## Computed density and volume per atom in a set of crystals of space group P6/mmm

This table holds calculated density and volume per atom for 15 crystals of space group P6/mmm. The method was PBE, and the unnamed program. Mean atomic masses follow from the formulas alone and are not part of the computed results.

| crystal | mean atomic mass (u) | density (g/cm³) | volume per atom (Å³) |
|---|---|---|---|
| Al2H | 18.32 | 1.9 | 15.79 |
| MgBe2SeS2 | 30.90 | 2.1 | 24.40 |
| Al4Cl | 28.68 | 2.1 | 22.57 |
| TiC3 | 20.98 | 2.8 | 12.50 |
| NbAl2C2 | 34.18 | 3.1 | 18.12 |
| ZrZn4N | 61.13 | 3.5 | 29.36 |
| GdY2O2 | 73.41 | 3.9 | 31.12 |
| Al2Co | 37.63 | 3.9 | 15.84 |
| WSi2C3 | 46.01 | 4.5 | 17.10 |
| CaSb4 | 105.42 | 5.2 | 33.64 |
| MgB2Te4 | 79.47 | 5.5 | 23.91 |
| ZnCd2S | 80.56 | 6.3 | 21.15 |
| InSb2 | 119.45 | 6.9 | 28.80 |
| Pt2Ru | 163.74 | 16.7 | 16.25 |
| CoOs2 | 146.46 | 17.5 | 13.87 |

The data show that a higher density is usually found alongside a higher mean atomic mass. One departure from this concerns MgBe2SeS2 and TiC3. Although the mean atomic mass of MgBe2SeS2 is higher, at 30.90 u against 20.98 u, its density is lower, at 2.1 g/cm³ against 2.8 g/cm³. Density is the mean atomic mass divided by the volume per atom. The atoms of MgBe2SeS2 are heavier than those of TiC3, but each occupies 24.40 Å³, against 12.50 Å³. The larger volume per atom is therefore why MgBe2SeS2 is the less dense crystal.